Calculations with PBE in VASP 6.6.1 gave the density of states near the Fermi level, degree of spin polarisation near the Fermi level and maximum atomic spin moment of 12 crystals that contain hafnium, which are listed in the table. Structure relaxation had been done earlier with PBEsol. Mean atomic masses were taken from the chemical formulas, not from the calculations.

```
crystal              mean atomic mass (u)  DOS within 0.2 eV of the Fermi level (states/eV per atom)  degree of spin polarisation (%)  max. spin moment of an atom (μB)
HfVSiC (R3m)                           67                                                       0.66                             0.29                             0.381
HfTi2Cr2N5 (R3m)                       45                                                       0.35                             3.47                             2.479
Hf2Nb2VN5 (I4/mmm)                     66                                                       0.47                            11.27                             0.805
Hf2Nb2CrN5 (I4/mmm)                    66                                                       0.44                            14.13                             2.512
Hf2Nb2CrC5 (R3m)                       65                                                       0.41                            22.97                             1.752
Hf2Cr3N5 (I4/mmm)                      58                                                       0.47                            33.09                             2.551
ZrHfCo4Ni4 (Cmmm)                      74                                                       1.00                            51.50                             1.485
Hf2TiSe6 (Immm)                        98                                                       0.52                            57.93                             0.553
Sr2HfRuO6 (I4/m)                       55                                                       0.27                            98.06                             1.405
Sr2HfRuO6 (C2/m)                       55                                                       0.27                            98.28                             1.395
Hf2VO6 (P-3m1)                         56                                                       0.33                           100.00                             1.061
HfVO4 (R-3m)                           49                                                       0.48                           100.00                             1.079
```

The mean density of states near the Fermi level was 0.34 states/eV per atom for the 4 crystals that contain oxygen and 0.54 states/eV per atom for all other entries. The mean atomic mass mostly rose with the density of states near the Fermi level across the table. HfVO4 (density of states near the Fermi level 0.48 states/eV per atom, mean atomic mass 49 u) and Hf2Nb2CrC5 (density of states near the Fermi level 0.41 states/eV per atom, mean atomic mass 65 u) did not fit: the crystal with the higher density of states near the Fermi level had the lower mean atomic mass. HfTi2Cr2N5 and Sr2HfRuO6 (I4/m) formed a further exception. HfTi2Cr2N5 had the higher density of states near the Fermi level (0.35 states/eV per atom against 0.27 states/eV per atom), yet its mean atomic mass was lower (45 u against 55 u).